The table gives distance to the site's neighbours and change in volume per atom of 10 point defects in crystals that contain cobalt. These are calculated values, obtained with PBEsol in VASP.

| crystal | crystal structure | defect | mean distance to neighbours (Å) | change in volume (%) |
|---|---|---|---|---|
| CoP3 | Im-3 | 25% Zn | 2.409 | 5.430 |
| CrAl2FeCo4 | R-3m | 25% Cd | 2.551 | 3.046 |
| FeCo7 | P4/mmm | 3.57% Au | 2.538 | 1.881 |
| CoPtO2 | R-3m | Ge-doped, cell of 28 atoms | 1.906 | 1.861 |
| Co3GeSnS2 | R-3m | Li-doped, cell of 28 atoms | 2.741 | 1.102 |
| Fe5Co4Ni | Cmmm | 20% Mn | 2.446 | 1.100 |
| Co4SiGe3 | R3 | 25% Fe, −1% biaxial strain in the (0001) plane | 2.587 | 0.279 |
| FeCo | P3m1 | 8.33% Ni | 2.458 | 0.198 |
| CoNi3Si8 | Pm-3m | Fe-doped, cell of 48 atoms | 2.292 | -0.347 |
| Hf5Co4Ni | P4/mmm | 20% Sc | 2.719 | -0.682 |

The distance to the site's neighbours does not follow the change in volume per atom in any clear way in this set. The change in volume per atom of CoP3 with 25% Zn is the largest in the set (5.430 %). The change in volume per atom of Hf5Co4Ni with 20% Sc is the smallest (-0.682 %). Grouped by whether they contain nickel: mean change in volume per atom is 0.024 % for the 3 that do and 1.971 % for those that do not. The change in volume per atom of FeCo7 with 3.57% Au is 1.881 %, close to the 1.861 % of Ge-doped CoPtO2. The distance to the site's neighbours is not close: 2.538 Å for FeCo7 with 3.57% Au, 1.906 Å for Ge-doped CoPtO2.